### Worked example: band gaps of crystals that contain yttrium

The band gaps of 14 crystals that contain yttrium were calculated with TPSS. The program was Quantum ESPRESSO 7.5. The results are in the table. Structure relaxation was done earlier, with r2SCAN. Unlike the other values, the mean atomic mass follows directly from the formula. A calculation like this does not show that a crystal can be made. Some of these crystals exist only on paper.

```
crystal	band gap (eV)	mean atomic mass (u)
YScO3 (R-3)	4.706	36.4
Ba2YNbO6 (Fm-3m)	3.212	55.2
YRu3Si2 (P6/mmm)	0.000	74.7
Y2CdP2Br2 (R3m)	0.511	73.1
YB6 (Pm-3m)	0.000	22.0
YScB4 (Pmmm)	0.000	29.5
YNi4B (P6/mmm)	0.000	55.7
CsRbNaYCl6 (F-43m)	5.363	54.3
YScAlN3 (P3m1)	0.366	33.8
Y5Si3 (P6_3/mcm)	0.000	66.1
YScAlN3 (Pm)	0.655	33.8
YAlN2 (C2/m)	1.091	36.0
YTaO4 (P2/c)	4.234	55.6
YAlO3 (P6_3/mmc)	3.861	32.8
```

The mean band gap is 4.003 eV for the 4 crystals that contain oxygen. For the others it is 0.799 eV. Sort the crystals by band gap. The mean atomic mass then rises and falls without a clear trend.